# A table of maximum shift of a host atom, outward shift of the neighbours and defect formation energy for point defects in crystals that contain vanadium

I calculated the maximum shift of a host atom, outward shift of the neighbours and defect formation energy of 10 point defects in crystals that contain vanadium with SevenNet-l3i5. The program used was SevenNet 0.13.0. The results are collected in the table.

| crystal | crystal structure | defect | max. shift of a host atom (Å) | mean outward shift of neighbours (Å) | defect formation energy (eV) |
|---|---|---|---|---|---|
| VAlFe2 | Heusler | V-on-Fe antisite, cell of 32 atoms | 0.078 | 0.059 | 1.3 |
| Ti3VSi2C2 | P3m1 | Ti vacancy (site 2 of 3), cell of 31 atoms | 0.147 | 0.064 | 4.3 |
| VS2 | – | V vacancy, sheet, cell of 35 atoms | 0.077 | −0.021 | 4.8 |
| VW2N3 | R32 | V vacancy, cell of 23 atoms | 0.097 | 0.036 | 1.2 |
| VCoSi | half-Heusler | V-on-Co antisite, cell of 24 atoms | 0.061 | 0.056 | 2.1 |
| RbVBr3 | P6_3/mmc | V vacancy, cell of 29 atoms | 0.458 | 0.352 | −0.3 |
| VFe2Sn | Heusler | Sn-on-Fe antisite, cell of 32 atoms | 0.188 | 0.171 | 2.6 |
| TiV3Al2C2 | P3m1 | Al-on-Ti antisite, cell of 32 atoms | 0.027 | 0.011 | 1.5 |
| V3Al | Pm-3n | V vacancy, cell of 31 atoms | 0.172 | 0.036 | 2.0 |
| TaNbVN3 | P3m1 | N vacancy (next to 3 Nb and 3 V), cell of 23 atoms | 0.147 | 0.084 | 2.2 |

The largest outward shift of the neighbours in the table belongs to the V vacancy in RbVBr3 (0.352 Å). The smallest outward shift of the neighbours belongs to the V vacancy in VS2 (−0.021 Å). Crystals with a larger outward shift of the neighbours tend to have a larger maximum shift of a host atom as well. This is a general trend and not a strict rule. The trend does not hold for the V-on-Fe antisite in VAlFe2 and the V vacancy in V3Al. The V-on-Fe antisite in VAlFe2 has an outward shift of the neighbours of 0.059 Å, while the V vacancy in V3Al has 0.036 Å. However, the V-on-Fe antisite in VAlFe2 has a maximum shift of a host atom of 0.078 Å, which is smaller than the 0.172 Å of the V vacancy in V3Al. We consider only neutral defects. Each energy assumes that atoms are exchanged with the pure elements.